This table covers 11 crystals that contain gallium. For each, it gives the formation energy, effective electron mass and minimum direct gap. We calculated them with PBEsol in VASP.

| crystal | structure | formation energy (eV/atom) | electron mass (mₑ) | minimum direct gap (eV) |
|---|---|---|---|---|
| Al3GaB2N6 | P31m | -1.12 | 0.44 | 3.851 |
| LaAlGa2O6 | R3 | -2.57 | 0.32 | 3.196 |
| ScGaO3 | P3m1 | -2.62 | 0.38 | 2.720 |
| YGa2InO6 | R3 | -2.27 | 0.27 | 2.640 |
| YAl2GaN4 | Pmmm | -0.96 | 0.33 | 2.037 |
| AlGa3P4 | P-43m | -0.45 | 0.32 | 1.517 |
| Ga3InCu4O8 | P-3m1 | -1.31 | 0.52 | 1.120 |
| Ga2CdS4 | Cccm | -0.56 | 0.13 | 0.978 |
| ScGaIn4N6 | P3 | -0.39 | 0.15 | 0.864 |
| Ga2BiN3 | Cm | 0.00 | 0.45 | 0.752 |
| ZrGaAu | half-Heusler | -0.59 | 0.36 | 0.618 |

In this table, the formation energy of Ga2BiN3 is the highest, at 0.00 eV/atom. That of ScGaO3 is the lowest, at -2.62 eV/atom. The formation energy tends to fall as the minimum direct gap rises. When the minimum direct gap is larger, the formation energy is mostly lower. An exception is Al3GaB2N6. Its minimum direct gap of 3.851 eV is larger than the 2.720 eV of ScGaO3. Its formation energy of -1.12 eV/atom is higher than the -2.62 eV/atom of ScGaO3.